Calculation record: density, estimated Vickers hardness and longitudinal speed of sound of crystals of space group Fmm2

The following table holds the density, estimated Vickers hardness and longitudinal speed of sound of 11 crystals of space group Fmm2. The values come from calculations in UPET 0.3.1 with PET-MAD-S 1.6.

```
crystal      density (g/cm³)  estimated Vickers hardness (GPa)  longitudinal speed of sound (km/s)
Al2GaBN4               4.204                             18.91                                 9.6
Si9Ge2Sn               3.133                              5.94                                 6.3
Si9GeSn2               3.276                              5.43                                 6.0
Ga2In2SbP3             4.874                              5.27                                 4.7
Ga3InSb2P2             5.089                              5.04                                 4.5
Al3InSb2P2             4.015                              4.75                                 5.1
Ga3InSb2As2            5.484                              4.71                                 4.2
GaIn3Sb2P2             5.237                              4.11                                 4.2
Ga2In2Sb3P             5.410                              4.04                                 4.0
AlIn3Sb2P2             4.914                              4.01                                 4.3
GaIn3Sb2As2            5.584                              3.76                                 3.9
```

Crystals with a higher longitudinal speed of sound tend to have a lower density. Compared with Si9GeSn2, Al2GaBN4 has a higher longitudinal speed of sound (9.6 km/s against 6.0 km/s) but a density that is higher (4.204 g/cm³ against 3.276 g/cm³). This pair runs against the tendency. The density is highest for GaIn3Sb2As2, at 5.584 g/cm³, and lowest for Si9Ge2Sn, at 3.133 g/cm³.